# Crystals of space group Cmce: volume per atom and band gap

This table collects calculated volume per atom and band gap for 9 crystals of space group Cmce, obtained with r2SCAN in the unnamed plane-wave code. The column for mean atomic mass follows from the formula of each crystal and does not depend on the calculations.

| crystal | mean atomic mass (u) | volume per atom (Å³) | band gap (eV) |
|---|---|---|---|
| LaSb2 | 127.5 | 31.17 | 0.000 |
| LaSO | 62.3 | 19.56 | 1.829 |
| Ga | 69.7 | 19.18 | 0.000 |
| Ba4Ti2PtO10 | 58.8 | 14.98 | 2.430 |
| Ba4P2O | 89.6 | 31.91 | 1.279 |
| Ca2PN3 | 25.5 | 12.53 | 3.091 |
| Sr2SnO4 | 51.1 | 14.86 | 3.671 |
| In | 114.8 | 28.93 | 0.000 |
| BeInN | 45.9 | 13.38 | 0.000 |

Among these crystals, the volume per atom is largest for Ba4P2O (31.91 Å³) and smallest for Ca2PN3 (12.53 Å³). The mean atomic mass and the volume per atom tend to rise together: a higher mean atomic mass usually goes with a larger volume per atom. The tendency does not hold for LaSb2 and Ba4P2O. Although the mean atomic mass of LaSb2 is higher (127.5 u against 89.6 u), its volume per atom is smaller (31.17 Å³ against 31.91 Å³).